# Computed densities of states near the Fermi level for crystals of four elements

The table below lists the densities of states near the Fermi level of 16 crystals of four elements, which I calculated with LDA in SIESTA. All calculations used structures that had previously been relaxed with rVV10. The mean atomic mass follows from the formula alone and is not a result of the calculations. Some of the crystals considered here exist only on paper, and these calculations do not establish whether they can be made.

```
crystal            DOS within 0.2 eV of the Fermi level (states/eV per atom)  mean atomic mass (u)
V3GeSnC3 (P3m1)                                                         0.70                 47.52
ReSnSe2S2 (Cm)                                                          0.64                 87.83
TiCrCl2O2 (Pmm2)                                                        0.61                 33.79
TaSi2SnC2 (P3m1)                                                        0.56                 63.31
PtWSe2S2 (P2/m)                                                         0.55                100.16
Cd2FeBr5Cl (P3m1)                                                       0.52                 79.52
FeNi2Br5Cl (P3m1)                                                       0.50                 67.58
Nb3GeSnC3 (P3m1)                                                        0.50                 63.26
CdSnTeSe2 (R3m)                                                         0.46                103.33
Mg2FeBr5Cl (P3m1)                                                       0.43                 59.94
Hg3SnTe2Se2 (Pm)                                                        0.42                141.70
SnPbTeSe2 (R3m)                                                         0.41                122.29
Cd3SnTe2Se2 (Pm)                                                        0.27                108.64
WSnSe2S2 (Cm)                                                           0.25                 87.44
Si3GeSnC3 (P3m1)                                                        0.22                 38.95
GaB3Sb2N2 (Pmm2)                                                        0.10                 46.71
```

In this table I see no clear relation between the density of states near the Fermi level and the mean atomic mass. In this set, the density of states near the Fermi level is highest for V3GeSnC3 and lowest for GaB3Sb2N2.